Crystals of space group R-3m and their electronic permittivity, longitudinal speed of sound and elastic constant C33

Let's start with the table. It has 11 crystals of space group R-3m, and the electronic permittivity, longitudinal speed of sound and elastic constant C33 for each come from calculations with PBE in the unnamed plane-wave code.

| crystal | electronic relative permittivity | longitudinal speed of sound (km/s) | C33 (GPa) |
|---|---|---|---|
| AgHF2 | 2.346 | 3.3 | 56.67 |
| KSbS2 | 8.331 | 4.5 | 65.30 |
| LuYSe2F2 | 5.589 | 4.2 | 148.12 |
| Sc4InN5 | 10.255 | 8.4 | 387.13 |
| Y3In2N5 | 9.069 | 6.3 | 291.46 |
| Sc4GaN5 | 10.492 | 8.7 | 413.72 |
| AgBiO2 | 6.474 | 3.9 | 180.21 |
| KYS2 | 4.772 | 5.1 | 72.07 |
| SiGe3Sn2N8 | 7.510 | 7.6 | 445.98 |
| Si3Ge3N8 | 6.144 | 10.0 | 601.15 |
| Sc3In2N5 | 9.405 | 7.4 | 354.54 |

For elastic constant C33, the two ends are Si3Ge3N8 at 601.15 GPa and AgHF2 at 56.67 GPa. If you sort by longitudinal speed of sound, you'll see that the elastic constant C33 mostly goes up along with it, so a higher longitudinal speed of sound tends to come with a higher elastic constant C33. Against the trend, KSbS2 has a higher longitudinal speed of sound than AgBiO2, 4.5 km/s against 3.9 km/s, and an elastic constant C33 that is lower, 65.30 GPa against 180.21 GPa. Averaged over the 6 crystals that contain nitrogen, the elastic constant C33 is 415.66 GPa, while the others come to 104.47 GPa.